## On the minimum optical phonon frequency and maximum zone-centre phonon frequency without LO shift of crystals of three elements

Calculations with PET-OMAD-S+D3(BJ) in UPET 0.3.1 provide the minimum optical phonon frequency and maximum zone-centre phonon frequency without LO shift of 11 crystals of three elements, which are set out in the table below.

\begin{tabular}{lrrr}
\hline
crystal & structure & min. optical phonon at Γ (cm⁻¹) & max. phonon at Γ, no LO shift (cm⁻¹) \\
\hline
ZrSi5C6 & P31m & 181.58 & 910.7 \\
ScInN2 & I4\_1/amd & 148.36 & 520.8 \\
In2BN3 & Cmc2\_1 & 107.27 & 873.6 \\
Ga2AsP & R3m & 59.14 & 359.3 \\
Zn2NCl & R3m & 54.87 & 608.1 \\
Ga5As4P & R3m & 40.88 & 363.7 \\
HfI2F2 & Cmmm & 32.33 & 445.4 \\
YGa5N6 & P3m1 & -31.55 & 751.6 \\
B2PN & Cmm2 & -47.44 & 1215.9 \\
Ge3Sn3N8 & P-6 & -132.35 & 838.6 \\
AlB5As6 & P-6m2 & -337.93 & 745.6 \\
\hline
\end{tabular}

In this table, the maximum zone-centre phonon frequency without LO shift and the minimum optical phonon frequency do not appear to be related in any clear way. YGa5N6 and AlB5As6 have nearly the same maximum zone-centre phonon frequency without LO shift, 751.6 cm⁻¹ and 745.6 cm⁻¹, yet their values of minimum optical phonon frequency differ clearly, at −31.55 cm⁻¹ and −337.93 cm⁻¹.

Imaginary phonon frequencies appear in the table as negative numbers. Their occurrence signals that the structure in this particular form is not stable.